The table lists the mean nearest-neighbour distances of 10 crystals that contain silicon, calculated with rev-vdW-DF2 in VASP 6.6.1. Mean atomic masses in the table follow from the formulas and are not outputs of the calculations.

\begin{tabular}{lrrr}
\hline
crystal & structure & mean atomic mass (u) & mean nearest-neighbour distance (Å) \\
\hline
SiGe5C2 & P3m1 & 52 & 2.183 \\
NbSi3C4 & P3m1 & 28 & 1.924 \\
SiC & P3m1 & 20 & 1.809 \\
SiPb7C8 & P3m1 & 98 & 2.140 \\
Si3GeO8 & P2/m & 24 & 1.799 \\
HfSi2C3 & P3m1 & 45 & 1.883 \\
SiGe3 & Imm2 & 61 & 2.415 \\
Pt2Si & I4/mmm & 139 & 2.482 \\
ZnSiN2 & P-6m2 & 30 & 1.834 \\
LiSi4Sn2 & Amm2 & 51 & 2.498 \\
\hline
\end{tabular}

The mean nearest-neighbour distance ranges from 1.799 Å for Si3GeO8 to 2.498 Å for LiSi4Sn2. The mean nearest-neighbour distance and the mean atomic mass tend to rise together in this table. Take LiSi4Sn2 and SiPb7C8. The mean nearest-neighbour distance of LiSi4Sn2 is larger, 2.498 Å against 2.140 Å, but its mean atomic mass, 51 u, is lower than that of SiPb7C8, 98 u. The mean nearest-neighbour distance hardly distinguishes Pt2Si from LiSi4Sn2, at 2.482 Å and 2.498 Å, whereas the mean atomic mass differs clearly: 139 u against 51 u.